**Crystals that contain bismuth, calculated minimum direct gaps**

The 9 crystals that contain bismuth in the table come with their minimum direct gaps. These are LDA results from GPAW. All calculations start from structures relaxed with PBEsol. The column for mean atomic mass comes from the formula alone.

| crystal | mean atomic mass (u) | minimum direct gap (eV) |
|---|---|---|
| Ca2TaBiO6 (C2/m) | 57 | 2.40 |
| ScAlBi2O6 (R3) | 59 | 2.93 |
| ScGaBi2O6 (R3) | 63 | 3.09 |
| BiSbO4 (C2/c) | 66 | 2.75 |
| Ba2NbBiO6 (Pmm2) | 67 | 2.20 |
| Ba2TaBiO6 (C2/m) | 76 | 2.38 |
| WBi2O6 (Aea2) | 78 | 1.72 |
| CdBiS2Cl (Pnma) | 84 | 1.82 |
| BiSbS3 (C2) | 85 | 1.08 |

The mean atomic mass and the minimum direct gap tend to move in opposite directions. ScGaBi2O6 breaks the pattern when set beside Ca2TaBiO6. Its mean atomic mass is higher (63 u against 57 u). Its minimum direct gap, however, is larger (3.09 eV against 2.40 eV). The largest minimum direct gap in the table belongs to ScGaBi2O6, at 3.09 eV. The smallest belongs to BiSbS3, at 1.08 eV.